This table contains calculated minimum direct gaps for 15 crystals of two elements. Method: B3PW91. Program: VASP. The crystal structures were relaxed beforehand with r2SCAN. The mean atomic mass follows directly from the formula of each crystal and is not a result of the calculations.

| crystal | mean atomic mass (u) | minimum direct gap (eV) |
|---|---|---|
| CaCl2 (fluorite) | 37.0 | 6.7 |
| BAs (R-3m) | 42.9 | 3.3 |
| Ga2O3 (C2/m) | 37.5 | 4.4 |
| Ga2Te3 (Imm2) | 104.4 | 1.5 |
| CaF2 (Pnma) | 26.0 | 10.2 |
| CaCl2 (Pbcn) | 37.0 | 7.5 |
| CdS (wurtzite) | 72.2 | 2.5 |
| CaF2 (fluorite) | 26.0 | 10.0 |
| CaCl2 (rutile) | 37.0 | 7.3 |
| TiO2 (Pbca) | 26.6 | 4.1 |
| BP (R-3m) | 20.9 | 3.8 |
| Ga2S3 (Imm2) | 47.1 | 3.1 |
| ZnS (P6_3mc) | 48.7 | 3.7 |
| Ga2Se3 (Imm2) | 75.3 | 2.0 |
| CaCl2 (Pnnm) | 37.0 | 7.4 |

The table shows a tendency for the mean atomic mass to be lower in crystals whose minimum direct gap is larger. The tendency does not hold in every case. Compare CaCl2 (Pbcn) and BP: the former has the larger minimum direct gap (7.5 eV against 3.8 eV), but its mean atomic mass is higher (37.0 u against 20.9 u). The minimum direct gap is largest for CaF2 (Pnma) (10.2 eV) and smallest for Ga2Te3 (1.5 eV). Going down the group, the minimum direct gap diminishes steadily: Ga2S3 3.1 eV, Ga2Se3 2.0 eV, Ga2Te3 1.5 eV.